Each row below is one of 10 crystals of space group Pna2_1, with its band gap and lattice parameter b as calculated by CP2K using PBE.

\begin{tabular}{lrr}
\hline
crystal & band gap (eV) & b (Å) \\
\hline
TiWC & 0.0 & 6.02 \\
VWC & 0.0 & 5.93 \\
GaInN2 & 0.4 & 6.84 \\
CdSb2 & 0.5 & 6.32 \\
CdAs2 & 0.8 & 5.80 \\
CdP2 & 1.4 & 5.49 \\
SnO2 & 2.1 & 8.49 \\
GeO2 & 3.4 & 7.29 \\
SiO2 & 6.3 & 7.08 \\
CO2 & 7.3 & 5.59 \\
\hline
\end{tabular}

Knowing the lattice parameter b of a crystal here tells you little about its band gap.